### Calculated volume per atom and minimum direct gap, crystals of four elements

For 8 crystals of four elements, the volume per atom and minimum direct gap were calculated with PBE in CP2K and collected in the table below. Unlike the other columns, the mean atomic mass came directly from the formula of each crystal.

| crystal | structure | volume per atom (Å³) | mean atomic mass (u) | minimum direct gap (eV) |
|---|---|---|---|---|
| Ca2LaTaO6 | I4/m | 14.80 | 50 | 3.6 |
| Sr2ZrTiO6 | Amm2 | 13.78 | 41 | 3.3 |
| Na2HfMoO6 | R3 | 12.32 | 42 | 1.7 |
| SrSn2PbO6 | P4/mmm | 14.28 | 63 | 1.3 |
| NaLi6BiO6 | R-3m | 11.04 | 26 | 1.3 |
| NbBiH2O6 | R-3 | 9.95 | 40 | 1.1 |
| YAlIn2N4 | Pm | 15.15 | 50 | 0.9 |
| NbAlSn2O6 | P4/mmm | 12.39 | 45 | 0.5 |

No clear connection between the volume per atom and the minimum direct gap appeared in these data. At the two ends of the range of minimum direct gap stood Ca2LaTaO6 with 3.6 eV and NbAlSn2O6 with 0.5 eV.

Volumes from PBE are usually slightly larger than measured ones, which makes the densities slightly too low.